For 17 films with (11-20) faces, the minimum direct gap, ionisation energy and electron affinity were calculated with RPBE in SIESTA 5.4.2 and are given below. All calculations start from structures previously relaxed with PBEsol.

```
crystal            crystal structure    film  minimum direct gap (eV)  ionisation energy (eV)  electron affinity (eV)
AlGaO3(11-20)                    R3c   9.8 Å                      2.4                   6.885                   4.535
AlIn2AsP2(11-20)                P3m1   6.1 Å                      0.7                   5.114                   4.504
GaInN2(11-20)                   P3m1   8.4 Å                      0.9                   5.071                   4.178
TaCuO3(11-20)                   R-3c  10.3 Å                      1.3                   5.465                   4.165
CdHgTeSe(11-20)                  R3m   8.9 Å                      1.2                   5.210                   4.043
Cd3Se2S(11-20)                 P-3m1   3.9 Å                      1.2                   5.075                   3.907
GeTe(11-20)                      R3m  10.4 Å                      0.7                   4.400                   3.859
MgCd3Se3S(11-20)                 R3m   6.4 Å                      2.1                   5.677                   3.546
AlIn3P4(11-20)                  P3m1  10.2 Å                      1.8                   5.162                   3.543
In4AsP2N(11-20)                  R3m   4.0 Å                      1.8                   5.155                   3.357
GaInAs2(11-20)                   R3m   4.2 Å                      2.0                   4.964                   3.190
Mg5TeS4(11-20)                  R-3m   7.5 Å                      1.2                   4.406                   3.160
MgZn3S4(11-20)                  P3m1   7.7 Å                      3.4                   6.212                   2.857
Li2AlAuAs2(11-20)                R3m   4.3 Å                      1.9                   4.408                   2.536
Y2AlInN4(11-20)                 P3m1   5.4 Å                      1.1                   3.422                   2.382
MgScGaO4(11-20)                  R3m   6.6 Å                      3.4                   5.617                   2.169
LaMg2TaO6(11-20)                 R-3   8.4 Å                      3.6                   5.208                   1.737
```

In4AsP2N(11-20) and LaMg2TaO6(11-20) have nearly the same ionisation energy (5.155 eV and 5.208 eV) but clearly different minimum direct gaps (1.8 eV and 3.6 eV). The minimum direct gap follows the ionisation energy in most cases: a higher ionisation energy, a larger minimum direct gap. CdHgTeSe(11-20) and GaInAs2(11-20) do not follow this: CdHgTeSe(11-20) has the higher ionisation energy (5.210 eV against 4.964 eV), but its minimum direct gap is smaller (1.2 eV against 2.0 eV). Likewise, AlIn2AsP2(11-20) has a higher ionisation energy than Mg5TeS4(11-20) (5.114 eV vs. 4.406 eV) but the smaller minimum direct gap of the two (0.7 eV vs. 1.2 eV). The mean minimum direct gap is 2.7 eV for the 5 crystals that contain magnesium and 1.4 eV for all others.